### Computed formation energy and band gap: crystals of space group Cmm2 that contain phosphorus

For 8 crystals of space group Cmm2 that contain phosphorus, the formation energy and band gap were calculated with r2SCAN. The calculations were run in VASP 6.6.1, and the results are collected in the table.

```
crystal       formation energy (eV/atom)  band gap (eV)
Ga2In2Sb3P                       −0.2259          0.000
Mg3Sb2As2P2                      −0.1814          0.000
Nb2Cd3Sb2P2                       0.0312          0.000
AlIn3Sb2P2                       −0.2886          0.445
Al2Ga2Sb3P                       −0.2852          0.476
AlIn3As2P2                       −0.4433          1.123
AlGaIn2As2P2                     −0.4577          1.138
Sc3Al3Ga2P8                      −0.7829          1.153
```

Among the listed crystals, the formation energy is highest for Nb2Cd3Sb2P2, at 0.0312 eV/atom, and lowest for Sc3Al3Ga2P8, at −0.7829 eV/atom. Crystals with a higher formation energy tend to have a smaller band gap. This does not hold for every pair. Al2Ga2Sb3P has a higher formation energy than AlIn3Sb2P2 (−0.2852 eV/atom against −0.2886 eV/atom), but a larger band gap (0.476 eV against 0.445 eV). A mean formation energy of −0.1900 eV/atom is found for the 5 crystals that contain antimony, compared with −0.5613 eV/atom for the rest.